# Calculated formation energy and net spin moment per atom of crystals of space group R-3

Calculations with PBE+U in VASP provided the formation energy and net spin moment per atom of 6 crystals of space group R-3, which are listed in the table below.

| crystal | formation energy (eV/atom) | net moment per atom (μB) |
|---|---|---|
| BaCr2Sb2O8 | -2.14 | 0.46 |
| KV4Co3O12 | -2.02 | 0.60 |
| CaNi2As2O8 | -1.87 | 0.00 |
| SrNi2As2O8 | -1.93 | 0.00 |
| BaNi2As2O8 | -1.97 | 0.00 |
| Ti3TlNi4O12 | -2.00 | 0.35 |

In general, a larger net spin moment per atom goes with a lower formation energy, although the trend is not strict. The comparison of KV4Co3O12 with BaCr2Sb2O8 departs from the trend: the net spin moment per atom is 0.60 μB for KV4Co3O12 and 0.46 μB for BaCr2Sb2O8, but the formation energy is -2.02 eV/atom and -2.14 eV/atom, so KV4Co3O12 has the higher value. Averaged over the 3 crystals that contain arsenic, the net spin moment per atom is 0.00 μB. For the remaining crystals the mean is 0.47 μB.